Listed below are the mean nearest-neighbour distance and density of 7 crystals of three elements. All values were calculated with PBEsol in GPAW.

```
crystal	structure	mean nearest-neighbour distance (Å)	density (g/cm³)
Al4GaTl3	R-3m	3.1032	7.7
NiIrGe2	P2_1/c	2.3918	11.5
Al2AsP	P4/mmm	2.5733	3.9
AgAu2Pt	F-43m	2.7811	17.5
TaSiGe2	R3m	2.4293	6.5
IrRu4W	Amm2	2.6572	15.7
In5Ag2Sn	P4mm	3.0332	8.3
```

Among these crystals, AgAu2Pt has the highest density, at 17.5 g/cm³, and Al2AsP the lowest density, at 3.9 g/cm³. For these crystals, density and mean nearest-neighbour distance are not clearly related.